## Table of crystals of space group Cmcm with longitudinal speed of sound, Grüneisen parameter and Poisson's ratio

Below are 13 crystals of space group Cmcm. Their longitudinal speed of sound, Grüneisen parameter and Poisson's ratio were calculated with PET-OMAD-S. The program was UPET. The mean atomic mass was not calculated. It is taken from the formula.

```
crystal  longitudinal speed of sound (km/s)  Grüneisen parameter at 300 K  Poisson's ratio  mean atomic mass (u)
InBr                                   2.45                          2.12           0.3309                    97
HfPt                                   3.95                          1.92           0.3455                   187
SrSi                                   4.73                          1.48           0.2307                    58
HfSi                                   4.92                          1.69           0.2640                   103
VInO4                                  5.41                          0.56           0.2824                    38
YSi                                    6.06                          1.34           0.2194                    58
VGaO4                                  6.29                          1.13           0.2561                    31
ScVO4                                  6.52                          0.60           0.2665                    27
ZrSi                                   6.61                          1.59           0.2305                    60
MgSO4                                  6.81                          1.09           0.2022                    20
TiAl2                                  7.18                          1.47           0.2315                    34
VAlO4                                  7.88                          0.73           0.1884                    24
VAlB                                   9.25                          1.32           0.1611                    30
```

The Grüneisen parameter ranges from 0.56 for VInO4 to 2.12 for InBr. As a rule, a larger Grüneisen parameter goes with a higher mean atomic mass in this table. The tendency does not hold for MgSO4 and VInO4. The Grüneisen parameter of MgSO4 is 1.09, that of VInO4 is 0.56. The mean atomic mass of MgSO4 is 20 u, that of VInO4 is 38 u, so it is lower for MgSO4. Split the table into two groups. The 5 crystals that contain oxygen have a mean Grüneisen parameter of 0.82. The rest have a mean of 1.62.